For 10 point defects in crystals that contain indium, the outward shift of the neighbours, maximum shift of a host atom and defect formation energy were calculated with PET-OMat-S+D3(BJ) in UPET 0.3.1 and collected in the table below.

| crystal | crystal structure | defect | mean outward shift of neighbours (Å) | max. shift of a host atom (Å) | defect formation energy (eV) |
|---|---|---|---|---|---|
| GaInTe2 | P-6m2 | Te vacancy (next to 3 Ga), cell of 31 atoms | 0.9 | 0.901 | 2.20 |
| ScAl2InO6 | R3 | Sc vacancy, cell of 39 atoms | 0.2 | 0.487 | 12.32 |
| Ga3InTe2S2 | P3m1 | Te vacancy (site 2 of 2), cell of 31 atoms | -0.4 | 0.420 | 2.10 |
| InSe | P-6m2 | Se vacancy (site 2 of 2), cell of 31 atoms | -0.3 | 0.307 | 2.38 |
| Al2InBP4 | P3m1 | Al vacancy (site 2 of 2), cell of 31 atoms | -0.2 | 0.294 | 3.80 |
| In2SeS | P-3m1 | In-on-S antisite, cell of 32 atoms | 0.0 | 0.218 | 2.99 |
| Al2InB5N8 | I-4m2 | Al-on-B antisite (4-fold site), cell of 32 atoms | 0.2 | 0.196 | -1.36 |
| LiInTe2 | I-42d | Li-on-In antisite, cell of 32 atoms | -0.1 | 0.140 | 1.15 |
| AlGaIn2As4 | Pmm2 | Al-on-As antisite (next to 2 Al and 2 Ga), cell of 32 atoms | 0.0 | 0.122 | 2.74 |
| GaInAsP | P3m1 | Ga-on-As antisite, cell of 36 atoms | 0.0 | 0.047 | 1.87 |

The outward shift of the neighbours ranged from -0.4 Å for the Te vacancy in Ga3InTe2S2 to 0.9 Å for the Te vacancy in GaInTe2. No clear relation between the maximum shift of a host atom and the outward shift of the neighbours appeared in this table. Only neutral defects were considered, and the energies assumed exchange of atoms with the pure elements.